We report the calculated volume per atom, density and band gap of 9 crystals that contain oxygen. All values come from PBEsol runs in CP2K.

```
crystal	volume per atom (Å³)	density (g/cm³)	band gap (eV)
Na2CO3 (P6_3/mmc)	12.53	2.340	3.136
Lu3YO6 (Pm)	12.72	9.269	3.909
HgGeH2O4 (Pmc2_1)	9.93	7.093	0.161
Ca6ZrO8 (Fm-3m)	14.36	3.544	3.977
Y2TaAs3O (Immm)	20.92	6.797	0.000
W3MoO12 (Pmmm)	13.61	6.402	0.372
HfSiO4 (P-6m2)	22.86	3.276	4.864
LaFeAsO (P4/nmm)	16.95	6.997	0.000
CdO (wurtzite)	16.48	6.468	0.000
```

Knowing the density of a crystal in this table says little about its volume per atom. In g/cm³, density is 1.6605 times the ratio of mean atomic mass, in u, to volume per atom, in Å³. Whether each of these crystals can actually be made is not addressed by such calculations. Some are known only as hypothetical structures.